Films that contain magnesium, calculated band gap, ionisation energy and electron affinity

Each row gives band gap, ionisation energy and electron affinity for one of 9 films that contain magnesium. The values come from PBE calculations in GPAW 26.7.0.

| crystal | crystal structure | film | band gap (eV) | ionisation energy (eV) | electron affinity (eV) |
|---|---|---|---|---|---|
| CsMgCl3(11-20) | – | 7 Å, Cl at the surface | 4.8 | 6.8 | 2.0 |
| MgH2(001) | rutile | 6.0 Å | 3.6 | 5.7 | 2.1 |
| MgO(0001) | P6_3/mmc | 6.3 Å | 3.3 | 5.5 | 2.3 |
| MgZn2CdS4(11-20) | P3m1 | 7.9 Å | 2.4 | 6.2 | 3.8 |
| MgZn5O6(10-10) | P31m | 14.8 Å | 1.4 | 6.2 | 4.8 |
| KMgSb(100) | P4/nmm | 4.8 Å | 1.1 | 3.1 | 2.0 |
| Mg2PBr(11-20) | R3m | 12.7 Å | 1.0 | 5.1 | 4.1 |
| BaMg2Sb2(10-11) | P-3m1 | 11.2 Å | 0.8 | 4.6 | 3.8 |
| MgGeN2(11-20) | P3m1 | 9.7 Å | 0.7 | 4.9 | 4.1 |

Of all crystals listed, CsMgCl3(11-20) has the highest ionisation energy (6.8 eV) and KMgSb(100) the lowest (3.1 eV). A higher ionisation energy tends to go with a larger band gap. This is a tendency, not a strict rule. The tendency does not hold for MgZn5O6(10-10) and MgO(0001). Here MgZn5O6(10-10) has the higher ionisation energy, 6.2 eV against 5.5 eV, but a smaller band gap, 1.4 eV against 3.3 eV.